For 13 crystals that contain titanium, we calculated the density and mean nearest-neighbour distance with PBEsol in VASP, and the results are listed in the table. The mean atomic mass follows from the formula of each crystal and was not calculated.

```
crystal              density (g/cm³)  mean nearest-neighbour distance (Å)  mean atomic mass (u)
TiTa2W2C5 (Imm2)               13.29                               2.1723                 83.75
Hf3Ti3Al2Au (Amm2)              9.34                               2.7505                103.33
TiNb3Al4Ru8 (R-3m)              9.10                               2.6198                 77.69
Ti3Au (Pm-3n)                   8.85                               2.5924                 85.14
Ti3Ta3Al2C4 (P-3m1)             8.56                               2.2458                 65.70
Ti2Ni2SiSn (Pmn2_1)             6.86                               2.4103                 59.99
Mg2ZrHf2TiO10 (Cm)              5.75                               1.9745                 44.04
ZrTi2Ni2Si3 (Pm)                5.66                               2.3744                 48.57
HfTi7S8 (P-6m2)                 5.46                               2.4548                 48.13
Ti4AlGaC2 (P-3m1)               4.80                               2.2779                 39.02
ZrTi2VO8 (Cm)                   4.07                               1.8561                 30.49
Li4Zr3Ti (I4mm)                 3.58                               2.9677                 43.66
HfTiO4 (P-3m1)                  2.99                               1.8407                 48.39
```

- If we sort the table by density, TiTa2W2C5 comes out on top with 13.29 g/cm³ and HfTiO4 at the bottom with 2.99 g/cm³.
- You will see that mean atomic mass and density tend to rise together: where the mean atomic mass is higher, the density is mostly higher as well.
- HfTiO4 and Ti4AlGaC2 run against this: HfTiO4 has the higher mean atomic mass (48.39 u against 39.02 u), yet its density is lower (2.99 g/cm³ against 4.80 g/cm³).
- HfTiO4 is less dense than Ti4AlGaC2 even though its atoms are heavier. The reason is that they take up more room, with a volume per atom of 26.835 Å³ against 13.489 Å³. Density is mean atomic mass over volume per atom, so the extra volume more than offsets the extra mass.
- It helps to group the crystals. Those that contain oxygen, 3 in all, have a mean density of 4.27 g/cm³, while the others come to 7.55 g/cm³.